So what's in the table: 9 films that contain oxygen, with surface energy and mean nearest-neighbour distance for each, worked out using SevenNet-0 in SevenNet.

```
crystal         crystal structure    film  surface energy (J/m²)  mean nearest-neighbour distance (Å)
BiAsO4(001)                I4_1/a  11.9 Å                  0.438                                1.845
Li4TaAlO6(010)               Amm2  10.3 Å                  0.469                                1.873
InCuO2(10-10)                R-3m   5.8 Å                  1.051                                1.885
MgO(10-10)               wurtzite   5.7 Å                  1.207                                1.897
YTiO3(100)                   Pnma   5.7 Å                  0.958                                1.989
Sn3PbO8(010)                 Cmmm  10.3 Å                  0.783                                2.075
NaNbO2(11-20)            P6_3/mmc   6.0 Å                  1.390                                2.085
LuYO3(11-20)                 P3m1   3.6 Å                  1.197                                2.092
Bi2SeO2(101)               I4/mmm  11.2 Å                  0.372                                2.395
```

- The range of surface energy runs from 0.372 J/m² for Bi2SeO2(101) up to 1.390 J/m² for NaNbO2(11-20).
- If you try to line up mean nearest-neighbour distance against surface energy here, no pattern really shows up.
- If you only looked at mean nearest-neighbour distance, you'd call Sn3PbO8(010) (2.075 Å) and LuYO3(11-20) (2.092 Å) alike. Their surface energy of 0.783 J/m² and 1.197 J/m² says otherwise.